Below are calculated minimum optical phonon frequency, maximum zone-centre phonon frequency without LO shift and elastic constant C12 for 15 crystals of space group P-3m1. Method: PET-OMat-S, program: UPET.

| crystal | min. optical phonon at Γ (cm⁻¹) | max. phonon at Γ, no LO shift (cm⁻¹) | C12 (GPa) |
|---|---|---|---|
| B2PN | -609.7 | 753 | 467.38 |
| LiAgSi2B2 | -66.9 | 775 | 119.70 |
| Ga2PbH2 | -64.3 | 1279 | 50.14 |
| Ta5VC4 | -59.5 | 659 | 110.00 |
| Na2CuCl3 | -34.0 | 241 | 104.82 |
| Co3Pd | 24.7 | 275 | 136.34 |
| Au3Sn2Sb4 | 27.1 | 126 | 73.21 |
| Fe5CoSe6 | 34.8 | 180 | 83.05 |
| Pd3Ir | 56.4 | 205 | 158.42 |
| LuMn2Sb2 | 59.7 | 193 | 58.51 |
| BaCaLi2Sb2 | 67.8 | 347 | 14.39 |
| CaMg2Sb2 | 73.8 | 238 | 28.96 |
| BaEuSi4 | 80.4 | 403 | 55.63 |
| Hf2CrN3 | 98.2 | 539 | 149.17 |
| ZrTi5N6 | 103.8 | 572 | 160.87 |

Elastic constant C12 and maximum zone-centre phonon frequency without LO shift show no clear connection in this set of crystals. The 3 crystals that contain nitrogen have a mean elastic constant C12 of 259.14 GPa, the others one of 82.76 GPa. The elastic constant C12 runs from 14.39 GPa for BaCaLi2Sb2 up to 467.38 GPa for B2PN.

Reading the table: any negative frequency is really an imaginary frequency, and it tells us the structure isn't stable in this arrangement.